### Density, Poisson's ratio and elastic constant C11 computed for crystals of space group Pm-3m

Calculated quantities: density, Poisson's ratio and elastic constant C11. Set: 8 crystals of space group Pm-3m. Method: SevenNet-l3i5. Program: SevenNet 0.13.0.

| crystal | density (g/cm³) | Poisson's ratio | C11 (GPa) |
|---|---|---|---|
| Ti3NbN4 | 6.1 | 0.32 | 533.0 |
| La3GaO | 6.5 | 0.36 | 90.7 |
| Sb | 6.7 | 0.34 | 107.4 |
| Zr3NbN4 | 7.3 | 0.30 | 482.8 |
| VFe3N | 7.6 | 0.34 | 223.6 |
| Bi | 9.9 | 0.39 | 93.4 |
| Hf3TiN4 | 11.8 | 0.30 | 508.1 |
| Hf3NbN4 | 12.4 | 0.33 | 490.1 |

A higher elastic constant C11 is mostly accompanied by a lower Poisson's ratio. The tendency does not hold for Ti3NbN4 compared with Zr3NbN4. Although the elastic constant C11 of Ti3NbN4 is higher (533.0 GPa against 482.8 GPa), its Poisson's ratio, 0.32, is higher than the 0.30 of Zr3NbN4. Along Ti3NbN4 0.32, Zr3NbN4 0.30, Hf3NbN4 0.33, where only one element changes within one group, the Poisson's ratio rises at some steps and falls at others.